### Computed band gap, mean nearest-neighbour distance, density and density of states near the Fermi level of crystals that contain arsenic

r2SCAN calculations in VASP 6.6.1 supplied the band gap, mean nearest-neighbour distance, density and density of states near the Fermi level of the 10 crystals that contain arsenic in the following table.

| crystal | structure | band gap (eV) | mean nearest-neighbour distance (Å) | density (g/cm³) | DOS within 0.2 eV of the Fermi level (states/eV per atom) |
|---|---|---|---|---|---|
| MgGeAs2 | P3m1 | 0.000 | 2.443 | 4.066 | 0.17 |
| Be3InAs2P | P-6m2 | 0.000 | 2.302 | 4.481 | 0.29 |
| In3AsPN | P3m1 | 0.000 | 2.392 | 5.606 | 0.09 |
| GaInAsN | Cm | 0.000 | 2.153 | 5.977 | 0.06 |
| In2AsN | P-4m2 | 0.000 | 2.334 | 6.194 | 0.09 |
| CrAs | NiAs type | 0.000 | 2.571 | 6.199 | 0.41 |
| SrMnAuAs2 | I-4m2 | 0.000 | 2.767 | 7.369 | 0.26 |
| GaTlAs2 | P4/mmm | 0.000 | 2.787 | 7.541 | 0.35 |
| WSiAs | P4/nmm | 0.000 | 2.566 | 10.283 | 0.48 |
| NbWAsC | Pmma | 0.000 | 2.267 | 10.561 | 0.51 |

No crystal in the table exceeds NbWAsC in density (10.561 g/cm³), and none falls below MgGeAs2 (4.066 g/cm³). On the whole, the density is higher where the density of states near the Fermi level is higher. The tendency fails for MgGeAs2 relative to GaInAsN: the density of states near the Fermi level is higher for MgGeAs2 (0.17 states/eV per atom, as against 0.06 states/eV per atom), whereas the density is lower (4.066 g/cm³, as against 5.977 g/cm³). For the 4 crystals that contain indium, the mean density comes to 5.564 g/cm³. The remaining crystals average 7.670 g/cm³.